# Crystals of two elements: Drude plasma energy and volume per atom

Below are Drude plasma energy and volume per atom of 14 crystals of two elements. All values were calculated with rev-vdW-DF2 in VASP 6.6.1.

| crystal | Drude plasma energy (eV) | volume per atom (Å³) |
|---|---|---|
| TiN (rock salt) | 7.676 | 9.462 |
| AlIr (CsCl type) | 4.403 | 13.582 |
| MgRh (CsCl type) | 6.940 | 14.888 |
| AlCo (CsCl type) | 4.027 | 11.400 |
| AlNi (CsCl type) | 7.255 | 11.910 |
| FeSe (zinc blende) | 4.904 | 18.074 |
| TaW (CsCl type) | 8.133 | 16.734 |
| AlRu (CsCl type) | 7.787 | 13.377 |
| VS2 (R-3m) | 3.630 | 17.133 |
| AlRh (CsCl type) | 4.893 | 13.349 |
| PdSe2 (CdI2 type) | 5.049 | 19.884 |
| ZrC (rock salt) | 3.159 | 12.943 |
| YRh (CsCl type) | 4.246 | 19.737 |
| NiTe2 (CdI2 type) | 5.230 | 22.646 |

Between the volume per atom and the Drude plasma energy of these crystals no clear connection appears. Replacing one element by the next in its group does not shift the Drude plasma energy steadily: AlCo 4.027 eV, AlRh 4.893 eV, AlIr 4.403 eV.